# Work function and density of states near the Fermi level for a set of films that contain tantalum

We calculated the work function and density of states near the Fermi level of 12 films that contain tantalum with r2SCAN+SOC in the unnamed code and give the results in the table. Before these calculations, the structures had been relaxed with PBEsol.

```
crystal             crystal structure                     film  work function (eV)  DOS within 0.2 eV of the Fermi level (states/eV per atom)
Ta10Ga2B3P5(11-20)                  –   8 Å, Ga at the surface               4.827                                                      0.574
Ta10Al2B3P5(11-20)                  –   8 Å, Al at the surface               4.742                                                      0.569
Ta2RuW(110)                    P4/mmm                   11.2 Å               4.728                                                      0.660
TiTaSi4(010)                     Amm2                    5.3 Å               4.697                                                      0.585
Ta2BP(11-20)                        –    8 Å, B at the surface               4.413                                                      0.496
Ta2AsP(11-20)                       –  10 Å, As at the surface               4.223                                                      0.461
TaC(11-20)                    WC type                    9.1 Å               4.168                                                      0.471
Ta2CS(11-20)                        –    8 Å, C at the surface               4.033                                                      0.433
TaSiC2(11-20)                       –  10 Å, Ta at the surface               4.025                                                      0.202
TiTaC2(11-20)                    R-3m                    7.7 Å               3.932                                                      0.326
ScTaC2(11-20)                    R-3m                    7.9 Å               3.886                                                      0.290
TaNbN(11-20)                     P3m1                    7.7 Å               3.619                                                      0.544
```

The density of states near the Fermi level ranges from 0.202 states/eV per atom for TaSiC2(11-20) up to 0.660 states/eV per atom for Ta2RuW(110). On the whole, the density of states near the Fermi level rises with the work function: where the work function is larger, the density of states near the Fermi level tends to be higher too.

One case against the tendency: Ta2CS(11-20) has a work function of 4.033 eV and TaNbN(11-20) one of 3.619 eV, but the density of states near the Fermi level of Ta2CS(11-20) (0.433 states/eV per atom) is lower than that of TaNbN(11-20) (0.544 states/eV per atom). Ta10Ga2B3P5(11-20) and Ta2RuW(110) likewise do not follow the pattern. Ta10Ga2B3P5(11-20) has a larger work function than Ta2RuW(110) (4.827 eV and 4.728 eV), while its density of states near the Fermi level is lower, at 0.574 states/eV per atom for Ta10Ga2B3P5(11-20) and 0.660 states/eV per atom for Ta2RuW(110).